**Density and mean nearest-neighbour distance across a set of crystals with the fluorite structure that contain oxygen**

The table summarizes SevenNet-l3i5 results from SevenNet for the density and mean nearest-neighbour distance of 6 crystals with the fluorite structure that contain oxygen. Only the mean atomic mass is not computed here. It is fixed by the formula of each crystal.

```
crystal,density (g/cm³),mean atomic mass (u),mean nearest-neighbour distance (Å)
CO2,3.31,14.67,1.93
TiO2,4.68,26.62,2.10
VO2,5.09,27.65,2.06
ZrO2,6.00,41.07,2.23
CeO2,7.01,57.37,2.37
HfO2,10.69,70.16,2.20
```

At one end of the range sits CeO2, with a mean nearest-neighbour distance of 2.37 Å. At the other end is CO2, with 1.93 Å. Looking down the table, the crystals with a larger mean nearest-neighbour distance mostly show a higher mean atomic mass as well. Still, there are departures from the trend, such as TiO2 and VO2. Here TiO2 has the larger mean nearest-neighbour distance, at 2.10 Å against 2.06 Å, while its mean atomic mass is lower, at 26.62 u against 27.65 u. When a single element is replaced by the next heavier member of its group, the mean nearest-neighbour distance does not change in one direction (TiO2 2.10 Å, ZrO2 2.23 Å, HfO2 2.20 Å).